Work function and density of states near the Fermi level for a set of films that contain palladium

Calculations with r2SCAN in VASP provided the work function and density of states near the Fermi level of the 14 films that contain palladium in the table. The calculations used crystal structures that had been relaxed with PBEsol.

| crystal | crystal structure | film | work function (eV) | DOS within 0.2 eV of the Fermi level (states/eV per atom) |
|---|---|---|---|---|
| CoPdO2(11-20) | R-3m | 8.4 Å | 4.66 | 0.28 |
| Ni3PdSi4(001) | – | 11 Å, Pd at the surface | 4.57 | 0.29 |
| Pd2SiGe(100) | P2_1 | 14.8 Å | 4.64 | 0.35 |
| NiPdSi2(001) | P2_1 | 4.6 Å | 4.79 | 0.36 |
| PdPt2Sn6(10-10) | P-3m1 | 15.7 Å | 4.46 | 0.42 |
| In3NiPd(11-20) | P3m1 | 8.9 Å | 4.40 | 0.42 |
| PdSn4(001) | Ccce | 12.8 Å | 4.38 | 0.43 |
| NiPdGe2(100) | Pmn2_1 | 7.0 Å | 4.60 | 0.44 |
| ZrAuPd(110) | – | 10 Å, Pd at the surface | 4.15 | 0.50 |
| PdS(11-20) | NiAs type | 10.8 Å | 5.20 | 0.50 |
| NiPd2IrSi2(11-20) | P3m1 | 7.9 Å | 4.82 | 0.51 |
| NiPdSi(11-20) | P3m1 | 5.9 Å | 4.70 | 0.54 |
| NiPd(11-20) | WC type | 9.3 Å | 4.47 | 0.94 |
| Ni5Pd(001) | P2/m | 18.3 Å | 4.81 | 1.20 |

No clear relation between the work function and the density of states near the Fermi level is apparent in this table. Among the listed crystals, the work function is largest for PdS(11-20) (5.20 eV) and smallest for ZrAuPd(110) (4.15 eV).